## Results for crystals of space group I4_1md: elastic constant C44, transverse speed of sound, formation energy and bulk modulus

The table below lists the elastic constant C44, transverse speed of sound, formation energy and bulk modulus of 12 crystals of space group I4_1md, all calculated with PET-OMat-S in UPET.

```json
[
  {"crystal": "WMoC", "C44 (GPa)": 146.3, "transverse speed of sound (km/s)": 3.5, "formation energy (eV/atom)": -0.0147, "bulk modulus (GPa)": 267.37},
  {"crystal": "B2TeS2", "C44 (GPa)": 50.7, "transverse speed of sound (km/s)": 3.7, "formation energy (eV/atom)": -0.1330, "bulk modulus (GPa)": 74.00},
  {"crystal": "WP", "C44 (GPa)": 97.8, "transverse speed of sound (km/s)": 3.0, "formation energy (eV/atom)": -0.3720, "bulk modulus (GPa)": 228.25},
  {"crystal": "TiMoC", "C44 (GPa)": 50.5, "transverse speed of sound (km/s)": 2.8, "formation energy (eV/atom)": -0.4226, "bulk modulus (GPa)": 197.76},
  {"crystal": "TaAs", "C44 (GPa)": 98.7, "transverse speed of sound (km/s)": 2.8, "formation energy (eV/atom)": -0.5251, "bulk modulus (GPa)": 174.85},
  {"crystal": "MoP", "C44 (GPa)": 102.0, "transverse speed of sound (km/s)": 3.9, "formation energy (eV/atom)": -0.6387, "bulk modulus (GPa)": 210.41},
  {"crystal": "NbAs", "C44 (GPa)": 92.9, "transverse speed of sound (km/s)": 3.3, "formation energy (eV/atom)": -0.6597, "bulk modulus (GPa)": 160.89},
  {"crystal": "Al2TeS2", "C44 (GPa)": 17.4, "transverse speed of sound (km/s)": 2.4, "formation energy (eV/atom)": -0.8848, "bulk modulus (GPa)": 24.59},
  {"crystal": "TaP", "C44 (GPa)": 117.0, "transverse speed of sound (km/s)": 3.3, "formation energy (eV/atom)": -0.9246, "bulk modulus (GPa)": 206.02},
  {"crystal": "NbP", "C44 (GPa)": 110.1, "transverse speed of sound (km/s)": 4.1, "formation energy (eV/atom)": -0.9835, "bulk modulus (GPa)": 180.25},
  {"crystal": "YRhAs", "C44 (GPa)": 33.8, "transverse speed of sound (km/s)": 1.9, "formation energy (eV/atom)": -1.0684, "bulk modulus (GPa)": 111.62},
  {"crystal": "TiNbCN", "C44 (GPa)": 142.7, "transverse speed of sound (km/s)": 5.0, "formation energy (eV/atom)": -1.0696, "bulk modulus (GPa)": 269.46}
]
```

In terms of bulk modulus, Al2TeS2 sits at the low end with 24.59 GPa and TiNbCN at the high end with 269.46 GPa. On the whole, the bulk modulus and the elastic constant C44 go up together: a higher bulk modulus tends to come with a higher elastic constant C44.

The trend breaks for WP and NbP. WP has a bulk modulus of 228.25 GPa and NbP one of 180.25 GPa, yet the elastic constant C44 is 97.8 GPa for WP and 110.1 GPa for NbP, so lower for WP. We see this again for TiMoC compared with TaAs: the bulk modulus is 197.76 GPa for TiMoC and 174.85 GPa for TaAs, so TiMoC has the higher bulk modulus, but the elastic constant C44 of TiMoC is lower at 50.5 GPa versus 98.7 GPa. The 3 crystals that contain carbon have a mean bulk modulus of 244.86 GPa, the others one of 152.32 GPa.